# Results: Fermi velocity and density of states near the Fermi level for crystals of space group Pmm2

I used VASP with rSCAN to calculate the Fermi velocity and density of states near the Fermi level of the 19 crystals of space group Pmm2 in this table. Before these calculations I had relaxed all crystal structures with PBEsol.

\begin{tabular}{lrr}
\hline
crystal & mean Fermi velocity (×10⁵ m/s) & DOS within 0.2 eV of the Fermi level (states/eV per atom) \\
\hline
TiSiC2 & 5.26 & 0.34 \\
WMoN2 & 5.49 & 0.51 \\
Fe3Co & 2.79 & 1.35 \\
TiNbSi2 & 4.85 & 0.54 \\
CrMoN2 & 3.41 & 0.62 \\
TiSiSnC & 3.78 & 0.42 \\
GeSiC2 & 7.96 & 0.24 \\
CsGaTeO & 9.57 & 0.17 \\
GeSnPbC & 6.85 & 0.30 \\
ZrGeSnC & 4.73 & 0.46 \\
GaBiSbP & 5.41 & 0.36 \\
TaSiC2 & 4.20 & 0.30 \\
ZrVSiGe & 3.34 & 0.78 \\
SiSnC2 & 6.66 & 0.31 \\
SiPbC2 & 7.48 & 0.32 \\
TiTaSi2 & 5.37 & 0.50 \\
YGaSbP & 3.92 & 0.31 \\
NbMoN2 & 4.68 & 0.38 \\
TiMoSi2 & 5.50 & 0.42 \\
\hline
\end{tabular}

Sorting by density of states near the Fermi level roughly reverses the order by Fermi velocity, since higher densities of states near the Fermi level tend to come with lower Fermi velocities. One pair that does not fit is WMoN2 (density of states near the Fermi level 0.51 states/eV per atom, Fermi velocity 5.49 ×10⁵ m/s) and YGaSbP (density of states near the Fermi level 0.31 states/eV per atom, Fermi velocity 3.92 ×10⁵ m/s). The density of states near the Fermi level of WMoN2 is higher, and still its Fermi velocity is higher. I see the same break in the pattern for TiMoSi2 compared with TaSiC2. TiMoSi2 has a higher density of states near the Fermi level, 0.42 states/eV per atom to 0.30 states/eV per atom, while its Fermi velocity (5.50 ×10⁵ m/s) is higher than that of TaSiC2 (4.20 ×10⁵ m/s).